This table holds elastic constant C12 and volume per atom for 11 crystals of space group Pm-3m that contain nitrogen. The calculations used PBEsol as implemented in the unnamed plane-wave code.

| crystal | C12 (GPa) | volume per atom (Å³) |
|---|---|---|
| MgHf3N4 | 106 | 11.138 |
| Zr3HfCN3 | 109 | 11.921 |
| YSc3N | 75 | 19.176 |
| La3AlN | 34 | 25.422 |
| Y3MgN | 47 | 22.437 |
| Hf3CuN4 | 140 | 11.033 |
| Ti3CdN | 106 | 14.140 |
| HfV3N4 | 134 | 9.342 |
| Sc3ZrN4 | 105 | 11.272 |
| GaHg3N | 52 | 20.574 |
| Y3CuN | 62 | 20.580 |

A higher elastic constant C12 tends to go with a smaller volume per atom. Zr3HfCN3 and MgHf3N4 break the trend. With 109 GPa, the elastic constant C12 of Zr3HfCN3 is higher than the 106 GPa of MgHf3N4. The volume per atom of Zr3HfCN3 is larger, though: 11.921 Å³ against 11.138 Å³. The mean volume per atom is 10.858 Å³ for the 4 crystals that contain hafnium and 19.086 Å³ for the rest.